## Table of defect formation energy and outward shift of the neighbours for point defects in crystals that contain tungsten

For 8 point defects in crystals that contain tungsten, the table gives the defect formation energy and outward shift of the neighbours as calculated with rev-vdW-DF2 in VASP.

<table>
<tr><th>crystal</th><th>crystal structure</th><th>defect</th><th>defect formation energy (eV)</th><th>mean outward shift of neighbours (Å)</th></tr>
<tr><td>NbWSe4</td><td>P-6m2</td><td>Nb-on-W antisite, cell of 24 atoms</td><td>-0.98</td><td>0.030</td></tr>
<tr><td>ZrWSeS3</td><td>P3m1</td><td>S-on-Se antisite, cell of 24 atoms</td><td>-0.66</td><td>-0.079</td></tr>
<tr><td>WMoTe2Se2</td><td>P-6m2</td><td>Mo-on-W antisite, −0.75% biaxial strain in the (0001) plane, cell of 24 atoms</td><td>-0.62</td><td>-0.006</td></tr>
<tr><td>NbWMo2Se8</td><td>P-6m2</td><td>W-on-Mo antisite, cell of 36 atoms</td><td>0.38</td><td>0.001</td></tr>
<tr><td>W2Mo2Te7Se</td><td>P3m1</td><td>W vacancy (next to 3 Se and 3 Te), cell of 35 atoms</td><td>3.02</td><td>0.004</td></tr>
<tr><td>NbW3Se8</td><td>Pmm2</td><td>W vacancy (site 3 of 3), cell of 23 atoms</td><td>3.44</td><td>0.038</td></tr>
<tr><td>W2Se3S</td><td>Pmn2_1</td><td>S-on-W antisite (next to 6 Se), cell of 24 atoms</td><td>4.48</td><td>0.046</td></tr>
<tr><td>NbWSeS3</td><td>P3m1</td><td>W-on-Se antisite, cell of 24 atoms</td><td>4.55</td><td>-0.268</td></tr>
</table>

At 0.046 Å, the outward shift of the neighbours of the S-on-W antisite in W2Se3S is the largest in the table. At -0.268 Å, that of the W-on-Se antisite in NbWSeS3 is the smallest. No clear trend connects defect formation energy with outward shift of the neighbours in this table. The S-on-W antisite in W2Se3S and the W-on-Se antisite in NbWSeS3 have nearly the same defect formation energy (4.48 eV and 4.55 eV) but clearly different outward shift of the neighbours: 0.046 Å against -0.268 Å.

Only neutral defects are considered, and the pure elements serve as the source and sink for exchanged atoms.